### Table of formation energy and mean nearest-neighbour distance for crystals of space group Pm

Below are formation energy and mean nearest-neighbour distance for 18 crystals of space group Pm. They come from calculations with PBE, carried out in CP2K.

```
crystal        formation energy (eV/atom)  mean nearest-neighbour distance (Å)
HfTaC2                             -0.937                                 2.25
ZrHfTi2Si2Ge2                      -0.737                                 2.59
Ni2PdPtSi4                         -0.532                                 2.36
PtRu3Si3Ge                         -0.507                                 2.45
Pd4Si3Ge                           -0.468                                 2.47
Ni3PtSi3Ge                         -0.460                                 2.34
Ni3PdSi2Ge2                        -0.371                                 2.35
W2Mo2Si7Ge                         -0.360                                 2.61
Ni4SiGe3                           -0.307                                 2.34
AlGa3In4N8                         -0.269                                 2.01
Ga2In2Sb2AsP                       -0.177                                 2.58
Ge4Bi3SbTe10                       -0.115                                 2.88
TiCo3Ru3Mo                         -0.105                                 2.58
Ga2In2AsN3                         -0.076                                 2.09
SiGe                                0.023                                 2.40
In3BAs2P2                           0.070                                 2.35
NbSi2Ge4Pb                          0.225                                 2.53
Ni3Ag3Mo2                           0.396                                 2.55
```

Of all entries, Ni3Ag3Mo2 shows the highest formation energy (0.396 eV/atom) and HfTaC2 the lowest (-0.937 eV/atom). Mean nearest-neighbour distance and formation energy do not appear to be connected in any clear way here. Ni2PdPtSi4 and In3BAs2P2 have nearly the same mean nearest-neighbour distance (2.36 Å and 2.35 Å), but their formation energies differ clearly, -0.532 eV/atom against 0.070 eV/atom.

Some of these crystals exist only on paper, and calculations of this kind cannot show whether all of them can be made.